## Crystals of space group Cm: formation energy, Young's modulus and mean nearest-neighbour distance

The formation energy, Young's modulus and mean nearest-neighbour distance in this table came from PET-OMat-S calculations run in UPET 0.3.1, one for each of the 15 crystals of space group Cm.

```
crystal	formation energy (eV/atom)	Young's modulus (GPa)	mean nearest-neighbour distance (Å)
SiSnPb	0.2472	51.8	2.58
In4SbAsP2	-0.1682	63.9	2.63
AlGa2InSb3As	-0.1616	64.9	2.62
Ga8In2Sb5As5	-0.1998	71.8	2.57
Al2GaSbP2	-0.3752	98.8	2.43
Si2Ge3Sn	0.0655	100.4	2.45
Al2AsP	-0.5471	107.4	2.41
Al5GaP5N	-0.5753	126.3	2.23
CoCu5Pt	0.0189	146.1	2.53
CoNiRu2Si8	-0.4037	149.1	2.34
ScAl2In3N6	-0.6794	169.0	2.00
HfTiV2Si8	-0.4073	214.5	2.49
Al2Ga3InN6	-0.7026	251.6	1.94
CrRh10W	-0.1048	293.8	2.66
Sc2Al3InN6	-1.1208	294.9	2.08
```

- For formation energy, the range ran from -1.1208 eV/atom for Sc2Al3InN6 up to 0.2472 eV/atom for SiSnPb.
- When we lined up mean nearest-neighbour distance against formation energy, the crystals with a larger mean nearest-neighbour distance mostly had a higher formation energy too, though not in every case.
- In4SbAsP2 and Si2Ge3Sn were among the cases that broke the trend. With 2.63 Å, In4SbAsP2 had a mean nearest-neighbour distance that was larger than the 2.45 Å of Si2Ge3Sn, and still its formation energy of -0.1682 eV/atom was lower than the 0.0655 eV/atom of Si2Ge3Sn.
- The 4 crystals that contain nitrogen had a mean formation energy of -0.7695 eV/atom, compared with -0.1851 eV/atom for the others.